Calculated formation energies for crystals of space group P3m1 that contain nitrogen

The 10 crystals of space group P3m1 that contain nitrogen in this table are compared by formation energies. The calculations used PET-MAD-S 1.6 and were run in UPET. The mean atomic masses are determined by the formulas, not by the calculations.

| crystal | formation energy (eV/atom) | mean atomic mass (u) |
|---|---|---|
| TiNbN2 | -1.2892 | 42.20 |
| YScBN3 | -0.7037 | 31.12 |
| In3SbPN | 0.0164 | 85.20 |
| ScIn2BN4 | -0.3763 | 42.68 |
| Al3As2N | -0.5422 | 40.80 |
| YAl2GaN4 | -1.2530 | 33.58 |
| Al3Sb2N | -0.0837 | 56.41 |
| Al3B2AsN6 | -0.7545 | 21.79 |
| AlIn2P2N | -0.1895 | 55.43 |
| Al3P2N | -0.7116 | 26.15 |

The formation energy ranges from -1.2892 eV/atom for TiNbN2 to 0.0164 eV/atom for In3SbPN. With some exceptions, the crystals with higher mean atomic masses are also those with higher formation energies. The tendency does not hold for TiNbN2 and YScBN3. The mean atomic mass of TiNbN2, 42.20 u, is higher than that of YScBN3, 31.12 u, but its formation energy, -1.2892 eV/atom, is lower than the -0.7037 eV/atom of YScBN3.